## Calculated minimum direct gaps of crystals that contain zinc

This memo covers 12 crystals that contain zinc. Their minimum direct gaps were calculated with SIESTA 5.4.2 using WC, and the results are tabulated below. The geometries used here are those obtained from an earlier relaxation with PBE. Unlike the other columns, the mean atomic mass is fixed by the formula and not calculated.

```
crystal,structure,minimum direct gap (eV),mean atomic mass (u)
ZnHgPb6Te8,P2/m,0.567,158.12
ZnAl2Se4,spinel,1.547,62.18
CdZnS2,R3m,1.316,60.48
Mg6ZnSe7,R-3m,1.551,54.57
Zn2CdSnO4,Amm2,1.141,53.23
Ba2ZnMoO6,Fm-3m,2.225,53.20
ZnSnO3,C2/m,1.604,46.42
MgZn3S4,P3m1,2.255,43.59
CaZn2CdO4,Amm2,0.831,43.41
Zn2Ga2CdGeO8,Cm,0.643,41.66
MgZn7O8,Pm,1.063,38.12
Mg6ZnO7,R-3m,3.347,23.09
```

For minimum direct gap, the extremes are Mg6ZnO7 at 3.347 eV and ZnHgPb6Te8 at 0.567 eV, the former being the largest and the latter the smallest in the table. The minimum direct gap shows no clear dependence on the mean atomic mass in these results. Splitting the table, the 4 crystals that contain magnesium give a mean minimum direct gap of 2.054 eV and the others 1.234 eV. MgZn3S4 and CaZn2CdO4 are almost level on mean atomic mass, at 43.59 u and 43.41 u, yet the minimum direct gap is 2.255 eV for the one and 0.831 eV for the other.